### Computed minimum direct gap, electron affinity and ionisation energy for films that contain oxygen

I've put the minimum direct gap, electron affinity and ionisation energy of 7 films that contain oxygen into the table below. The figures come from BLYP calculations run in VASP. The crystal structures themselves come from an earlier relaxation with PBE.

```
crystal        crystal structure    film  minimum direct gap (eV)  electron affinity (eV)  ionisation energy (eV)
CO2(001)                P4_12_12   4.2 Å                    5.326                     3.8                     9.0
ZrO2(100)                 Pca2_1  10.6 Å                    3.742                     3.2                     7.0
AgReO4(001)               I4_1/a   8.7 Å                    2.458                     5.0                     7.4
SiO2(100)               P4_12_12  10.2 Å                    2.239                     4.7                     7.0
MgZnO2(11-20)               P3m1   9.9 Å                    2.143                     3.5                     5.6
In2Ge2O7(110)               C2/m  15.9 Å                    1.627                     5.8                     7.3
HfGeO4(100)                 Cmmm   9.9 Å                    0.603                     6.9                     7.5
```

The minimum direct gap ranges from 0.603 eV for HfGeO4(100) up to 5.326 eV for CO2(001). If you compare two crystals, the one with the larger electron affinity usually has the smaller minimum direct gap. AgReO4(001) has a larger electron affinity than MgZnO2(11-20) (5.0 eV against 3.5 eV), but its minimum direct gap, 2.458 eV, is larger than that of MgZnO2(11-20), 2.143 eV.